**Calculation of Fermi velocity and density of states near the Fermi level for crystals that contain sulfur**

The table lists the Fermi velocity and density of states near the Fermi level of 8 crystals that contain sulfur, as calculated at the LDA (VWN) level with FLEUR. Prior to these calculations, the structures were relaxed with rev-vdW-DF2. Unlike the other quantities, the mean atomic mass follows from the composition alone and was not obtained from the calculations.

```
crystal  structure  mean Fermi velocity (×10⁵ m/s)  mean atomic mass (u)  DOS within 0.2 eV of the Fermi level (states/eV per atom)
ZnSnS2        P4mm                             4.3                    62                                                        0.2
HgS           Cmcm                             6.7                   116                                                        0.4
TaS2          R-3m                             5.2                    82                                                        0.5
PdPtTeS        R3m                             5.6                   115                                                        0.6
CuPbTeS        R3m                             6.0                   108                                                        0.6
NiPtTeS        R3m                             4.6                   103                                                        0.7
VS2      CdI2 type                             3.2                    38                                                        0.7
VS2           R-3m                             3.1                    38                                                        0.7
```

A tendency is observed for the mean atomic mass to be higher where the Fermi velocity is higher. A departure from this tendency is seen for TaS2 and NiPtTeS. Although the Fermi velocity of TaS2 (5.2 ×10⁵ m/s) is higher than that of NiPtTeS (4.6 ×10⁵ m/s), its mean atomic mass is lower, at 82 u against 103 u.